## Density of states at the Fermi level and minimum optical phonon frequency for a set of crystals that contain gold

The density of states at the Fermi level and minimum optical phonon frequency in the following table were computed in the unnamed plane-wave code with PBE, for 6 crystals that contain gold.

| crystal | structure | DOS at the Fermi level (states/eV per atom) | min. optical phonon at Γ (cm⁻¹) |
|---|---|---|---|
| AuSn | NiAs type | 0.329 | 48.3 |
| NaAu2 | cubic Laves | 0.237 | 55.2 |
| LuZrAu4 | C2/m | 0.246 | 67.5 |
| AgAuPd2 | C2/m | 0.571 | 78.1 |
| Mn6GaAuC2 | P4/mmm | 0.623 | 91.8 |
| Ni2AuSn | Heusler | 0.553 | 125.2 |

As a rule, a higher minimum optical phonon frequency goes with a higher density of states at the Fermi level in this table, with some exceptions. This does not hold for NaAu2 and AuSn. Although NaAu2 has a higher minimum optical phonon frequency, 55.2 cm⁻¹ against 48.3 cm⁻¹, its density of states at the Fermi level of 0.237 states/eV per atom is lower than the 0.329 states/eV per atom of AuSn. The lowest density of states at the Fermi level belongs to NaAu2, at 0.237 states/eV per atom. The highest belongs to Mn6GaAuC2, at 0.623 states/eV per atom.